## Crystals of three elements: formation energies

I ran rev-vdW-DF2 calculations in Quantum ESPRESSO for 12 crystals of three elements, and the table gives the resulting formation energies. The mean atomic mass follows from the formula alone and was not calculated.

```
crystal          formation energy (eV/atom)  mean atomic mass (u)
GaSBr (Pmmn)                         -0.786                    61
MgHgS2 (R3m)                         -0.741                    72
Pb4TeSe3 (P4mm)                      -0.510                   149
BiSb3S8 (Cm)                         -0.352                    69
HfWTe4 (P-6m2)                       -0.334                   145
Ga2PBr (P-6m2)                       -0.276                    63
Ge4Se3S (P2_1)                       -0.271                    70
Ga2BiBr (R3m)                        -0.224                   107
CdGeSe2 (R3m)                        -0.194                    86
Ga2GeTe4 (R3m)                       -0.170                   103
ReMo3Te8 (Pmm2)                      -0.134                   125
As2PCl (P3m1)                        -0.081                    54
```

GaSBr shows the lowest formation energy (-0.786 eV/atom), and As2PCl the highest (-0.081 eV/atom). Within this table, knowing the mean atomic mass of a crystal tells one little about its formation energy. Averaged over the 4 crystals that contain sulfur, the formation energy is -0.537 eV/atom. For the rest of the table the mean is -0.240 eV/atom.